# Work function and density of states near the Fermi level of films with (110) faces

The table below gives work function and density of states near the Fermi level for 6 films with (110) faces, all calculated with revPBE using VASP 6.6.1. Structure relaxation was done earlier with PBE, and I kept those structures here.

```
crystal	crystal structure	film	work function (eV)	DOS within 0.2 eV of the Fermi level (states/eV per atom)
Ba2InBi(110)	Amm2	5.4 Å	2.76	0.749
WMo3(110)	P4/mmm	9.0 Å	4.50	0.912
MnCoPd2(110)	Pmmm	8.9 Å	4.52	0.978
Al2NiCu(110)	P4/mmm	4.1 Å	4.58	0.370
Fe2CoCu(110)	Pmmm	8.3 Å	4.65	1.014
CoNiW2(110)	Pmmm	8.7 Å	4.95	1.080
```

Of all entries, CoNiW2(110) has the largest work function, at 4.95 eV, and Ba2InBi(110) has the smallest, at 2.76 eV. I see a general tendency for a higher density of states near the Fermi level to go with a larger work function. WMo3(110) does not fit the trend. Compared with Al2NiCu(110), its density of states near the Fermi level is higher (0.912 states/eV per atom against 0.370 states/eV per atom), while its work function is smaller (4.50 eV against 4.58 eV). Mean work function: 4.71 eV for the 3 crystals that contain cobalt, 3.95 eV for all others.